Results for crystals of three elements: band gap and effective hole mass

We calculate the band gap and effective hole mass of 11 crystals of three elements with PBEsol, using Quantum ESPRESSO, and collect the values in the table below.

\begin{tabular}{lrrr}
\hline
crystal & structure & band gap (eV) & hole mass (mₑ) \\
\hline
LaOF & R-3m & 4.26 & 2.158 \\
MgCdF4 & P4/mmm & 3.78 & 2.035 \\
TaBO4 & I4\_1/amd & 3.60 & 1.831 \\
LiGaO2 & P4\_12\_12 & 3.29 & 1.706 \\
Li6I3N & P-3m1 & 2.03 & 1.173 \\
CdPbSe2 & P6\_3mc & 0.97 & 0.948 \\
Al3BN4 & P-43m & 3.24 & 0.767 \\
Ca2MgS3 & Immm & 2.43 & 0.491 \\
Zn5Se4S & I-4m2 & 1.34 & 0.243 \\
Al6Sb5As & P31m & 0.89 & 0.218 \\
Cd6TeSe5 & R3 & 0.46 & 0.156 \\
\hline
\end{tabular}

The band gap ranges from 0.46 eV for Cd6TeSe5 to 4.26 eV for LaOF. Crystals with a larger effective hole mass mostly have a larger band gap as well. Li6I3N departs from this tendency: its effective hole mass is larger than that of Al3BN4 (1.173 mₑ against 0.767 mₑ), yet its band gap is smaller (2.03 eV against 3.24 eV). Likewise, CdPbSe2 reaches a larger effective hole mass than Ca2MgS3, 0.948 mₑ compared with 0.491 mₑ, while its band gap is smaller, with 0.97 eV for CdPbSe2 and 2.43 eV for Ca2MgS3. For the 3 crystals that contain selenium, the mean band gap comes to 0.92 eV. The remaining crystals average 2.94 eV.